## Gap between filled and empty levels and maximum atomic spin moment of point defects in crystals that contain chromium

The table below lists the gap between filled and empty levels and maximum atomic spin moment of 11 point defects in crystals that contain chromium, all calculated with r2SCAN in GPAW 26.7.0.

| crystal | crystal structure | defect | gap between filled and empty levels (eV) | max. spin moment of an atom (μB) |
|---|---|---|---|---|
| CrClO | – | 25% N, sheet | 0.000 | 2.65 |
| MgCr4CoO8 | F-43m | 12.5% N | 0.000 | 2.75 |
| Cr2CdS4 | spinel | 12.5% P | 0.000 | 2.83 |
| K3NaCr2O8 | P-3m1 | Sr-doped, cell of 28 atoms | 0.000 | 0.67 |
| CrCuS2 | R3m | Cu-on-Cr antisite, cell of 28 atoms | 0.000 | 2.80 |
| CrF3 | R-3c | Ti-doped, cell of 32 atoms | 0.000 | 2.85 |
| CrPO4 | Cmcm | 25% Sn | 0.000 | 2.70 |
| Cr2CdSe4 | spinel | 12.5% Ti | 0.107 | 2.96 |
| MgCr2O4 | spinel | 25% Mn | 0.422 | 3.70 |
| CrAgSe2 | R3m | Cu-doped, cell of 28 atoms | 0.494 | 2.93 |
| KCrS2 | R-3m | Na-doped, cell of 28 atoms | 1.782 | 2.86 |

The maximum atomic spin moment ranges from 0.67 μB for Sr-doped K3NaCr2O8 up to 3.70 μB for MgCr2O4 with 25% Mn. The gap between filled and empty levels and the maximum atomic spin moment mostly go up together in this table: a larger gap between filled and empty levels usually comes with a larger maximum atomic spin moment. Na-doped KCrS2 goes against this: its gap between filled and empty levels is larger than that of Cr2CdSe4 with 12.5% Ti (1.782 eV against 0.107 eV), yet its maximum atomic spin moment is smaller (2.86 μB against 2.96 μB).